Table of elastic constant C44 and Poisson's ratio, crystals that contain scandium

The table below lists elastic constant C44 and Poisson's ratio for 14 crystals that contain scandium, calculated with MACE-MPA-0 in MACE.

| crystal | C44 (GPa) | Poisson's ratio |
|---|---|---|
| ScAu2BiO4 (P-3m1) | 18 | 0.375 |
| ScAlGaBiO6 (R3) | 61 | 0.291 |
| Sc2Ga5InN8 (P-42m) | 77 | 0.298 |
| LuScO3 (P-3m1) | 93 | 0.389 |
| Sc2Hf2InN5 (R-3m) | 22 | 0.311 |
| Sc2TiBiO6 (R3) | 49 | 0.339 |
| YSc3AlN5 (R3m) | 130 | 0.221 |
| ScAgSO (P3m1) | 11 | 0.398 |
| LaSc2AlO6 (R32) | 38 | 0.332 |
| Sc5In2N7 (R-3m) | 96 | 0.236 |
| Sc2N (I4_1/amd) | 97 | 0.218 |
| YSc2Al2N5 (R3m) | 124 | 0.248 |
| ScAl (CsCl type) | 85 | 0.237 |
| Sc2AlGaO6 (P-6m2) | 117 | 0.284 |

Sorting by elastic constant C44 roughly reverses the order by Poisson's ratio, with a higher elastic constant C44 usually meaning a lower Poisson's ratio. Compare LuScO3 with Sc2Hf2InN5: elastic constant C44 93 GPa against 22 GPa, so LuScO3 has the higher elastic constant C44. Its Poisson's ratio, 0.389, is still higher than the 0.311 of Sc2Hf2InN5. YSc2Al2N5 and Sc5In2N7 are another exception: YSc2Al2N5 has the higher elastic constant C44 (124 GPa against 96 GPa), yet its Poisson's ratio is higher (0.248 against 0.236).

Calculations of this kind don't show whether all of these crystals can be made. Some of them exist only on paper.